This table collects 19 point defects in crystals that contain magnesium. Their maximum shift of a host atom and outward shift of the neighbours were calculated with SevenNet 0.13.0 at the SevenNet-0 level.

| crystal | crystal structure | defect | max. shift of a host atom (Å) | mean outward shift of neighbours (Å) |
|---|---|---|---|---|
| Mg3FeF8 | Cmmm | F vacancy (site 3 of 3), cell of 23 atoms | 0.287 | 0.2 |
| MgNiF4 | Cmmm | Mg vacancy, cell of 23 atoms | 0.251 | 0.2 |
| MgAlGaO4 | R3m | Mg-on-Al antisite, cell of 28 atoms | 0.148 | 0.1 |
| Mg3NiF8 | P2/m | F vacancy (site 3 of 4), cell of 23 atoms | 0.200 | 0.1 |
| Sr2MgMoO6 | I4/m | Mg-on-Mo antisite, cell of 40 atoms | 0.111 | 0.1 |
| MgSiAs2 | R-3m | Mg vacancy, cell of 51 atoms | 0.055 | 0.1 |
| MgO | rock salt | O vacancy, cell of 53 atoms | 0.037 | 0.0 |
| Mg2ZnO3 | P-3m1 | Zn-on-Mg antisite, cell of 24 atoms | 0.032 | 0.0 |
| Mg3HgO4 | Cmmm | Hg vacancy, cell of 31 atoms | 0.135 | 0.0 |
| Mg3Zn5O8 | P3m1 | Zn-on-Mg antisite (site 2 of 3), cell of 48 atoms | 0.046 | 0.0 |
| MgSiO3 | C2/m | Mg vacancy, cell of 29 atoms | 0.222 | 0.0 |
| MgSiN2 | P3m1 | Mg vacancy, cell of 35 atoms | 0.124 | 0.0 |
| Mg2Al3GaO8 | R-3m | Ga-on-Mg antisite, cell of 28 atoms | 0.034 | 0.0 |
| MgZn3Cd2O6 | C222 | Mg-on-Zn antisite (site 2 of 2), cell of 24 atoms | 0.020 | 0.0 |
| MgNiO2 | R-3m | O vacancy, cell of 27 atoms | 0.181 | 0.0 |
| Mg3Zn2CdO6 | P3m1 | O vacancy (site 6 of 6), cell of 35 atoms | 0.164 | -0.1 |
| MgHgTeSe | P3m1 | Se-on-Te antisite, cell of 36 atoms | 0.172 | -0.2 |
| MgAlInO4 | R3m | Al-on-In antisite, cell of 28 atoms | 0.189 | -0.2 |
| CaLi4MgSi2 | R3m | Li vacancy (next to 4 Li, 3 Mg and 3 Si), cell of 31 atoms | 0.880 | -0.2 |

For these crystals, outward shift of the neighbours and maximum shift of a host atom vary largely independently of each other. Of the crystals in the table, 4 contain silicon. Their mean maximum shift of a host atom is 0.320 Å, while the rest average 0.134 Å. Of all entries, the Mg-on-Zn antisite in MgZn3Cd2O6 has the smallest maximum shift of a host atom and the Li vacancy in CaLi4MgSi2 the largest, at 0.020 Å and 0.880 Å respectively.